The following table collects mean nearest-neighbour distance, density and formation energy for 8 crystals of two elements. These are calculated values, obtained with MACE-MPA-0 using MACE. We should keep in mind that the mean atomic mass is taken from the formula. It is not a calculated result.

<table>
<tr><th>crystal</th><th>structure</th><th>mean nearest-neighbour distance (Å)</th><th>mean atomic mass (u)</th><th>density (g/cm³)</th><th>formation energy (eV/atom)</th></tr>
<tr><td>Mg2Zr</td><td>cubic Laves</td><td>3.0379</td><td>47</td><td>3.463</td><td>0.1240</td></tr>
<tr><td>TiIn</td><td>P4/mmm</td><td>2.9800</td><td>81</td><td>7.082</td><td>-0.1588</td></tr>
<tr><td>Mo3Sb2</td><td>R-3m</td><td>2.7286</td><td>106</td><td>9.188</td><td>0.1650</td></tr>
<tr><td>CoPt</td><td>R-3m</td><td>2.6617</td><td>127</td><td>15.384</td><td>-0.0362</td></tr>
<tr><td>Al2Ni</td><td>I4_1/amd</td><td>2.4957</td><td>38</td><td>4.369</td><td>-0.4149</td></tr>
<tr><td>MnFe3</td><td>P2/m</td><td>2.4391</td><td>56</td><td>8.132</td><td>0.0534</td></tr>
<tr><td>Ti2N</td><td>I4_1/amd</td><td>2.0498</td><td>37</td><td>4.721</td><td>-1.3269</td></tr>
<tr><td>TaN</td><td>zinc blende</td><td>2.0160</td><td>97</td><td>12.831</td><td>-0.8580</td></tr>
</table>

Of all the crystals listed, CoPt has the highest density, at 15.384 g/cm³. The lowest density belongs to Mg2Zr, at 3.463 g/cm³. Crystals with a higher density tend to have a higher mean atomic mass as well. An exception is Ti2N. Its density (4.721 g/cm³) is higher than that of Mg2Zr (3.463 g/cm³), while its mean atomic mass (37 u) is lower than that of Mg2Zr (47 u). Why is Mg2Zr the less dense crystal when its atoms are heavier? Density equals the mean atomic mass divided by the volume per atom, and in Mg2Zr each atom has more room: 22.4 Å³ compared with 12.9 Å³ for Ti2N. That accounts for it.